**Crystals of the Cu3Au type: density and lattice parameter a**

We calculated the density and lattice parameter a of 11 crystals of the Cu3Au type with PBE in VASP, and the table summarizes the results. Unlike the other columns, the mean atomic mass follows from the chemical formula and needs no calculation.

\begin{tabular}{lrrr}
\hline
crystal & density (g/cm³) & a (Å) & mean atomic mass (u) \\
\hline
Zr3H & 5.98 & 4.2562 & 68.7 \\
TaAs3 & 9.20 & 4.1834 & 101.4 \\
CsAg3 & 6.64 & 4.8537 & 114.1 \\
RbCu3 & 5.56 & 4.3536 & 69.0 \\
Mg3O & 2.12 & 4.1172 & 22.2 \\
Rh3I & 11.10 & 4.0239 & 108.9 \\
NiS3 & 4.30 & 3.9099 & 38.7 \\
WS3 & 7.70 & 3.9236 & 70.0 \\
ZrSi3 & 4.60 & 3.9874 & 43.9 \\
KHf3 & 9.53 & 4.6445 & 143.6 \\
CsTa3 & 12.99 & 4.4204 & 168.9 \\
\hline
\end{tabular}

Of all the crystals listed, CsAg3 has the largest lattice parameter a, at 4.8537 Å. The smallest value belongs to NiS3, at 3.9099 Å. Crystals with a larger lattice parameter a mostly have a higher mean atomic mass as well, though this is a tendency and not a strict rule. Zr3H and Rh3I go against this trend. Zr3H has the larger lattice parameter a of the two (4.2562 Å against 4.0239 Å), yet its mean atomic mass (68.7 u) is lower than that of Rh3I (108.9 u).